We calculated the minimum direct gap and electron affinity for 7 films with (11-20) faces and collected the results in the table below. The method was HSE03, and the program was VASP. The structures used here came from an earlier relaxation with PBE.

| crystal | crystal structure | film | minimum direct gap (eV) | electron affinity (eV) |
|---|---|---|---|---|
| CdZnS2(11-20) | R3m | 4.0 Å | 3.208 | 3.417 |
| MgSnN2(11-20) | P3m1 | 3.5 Å | 2.185 | 4.101 |
| TiSiC2(11-20) | P3m1 | 8.1 Å | 1.607 | 3.044 |
| B2SbP(11-20) | P3m1 | 6.9 Å | 1.356 | 4.080 |
| SnPbSe2(11-20) | R-3m | 8.7 Å | 1.337 | 3.577 |
| In2PN(11-20) | P3m1 | 7.8 Å | 1.069 | 4.504 |
| Al2AsP(11-20) | R3m | 6.0 Å | 0.813 | 4.984 |

The minimum direct gap was largest for CdZnS2(11-20) at 3.208 eV and smallest for Al2AsP(11-20) at 0.813 eV. Next we compared the electron affinity with the minimum direct gap. Crystals with a larger electron affinity mostly had a smaller minimum direct gap, though not in every case. The trend did not hold for every pair. MgSnN2(11-20) had the larger electron affinity (4.101 eV against 3.577 eV), yet its minimum direct gap (2.185 eV) was larger than that of SnPbSe2(11-20) (1.337 eV). Averaged over the 3 crystals that contain phosphorus, the minimum direct gap was 1.079 eV. Averaged over the others, it was 2.084 eV.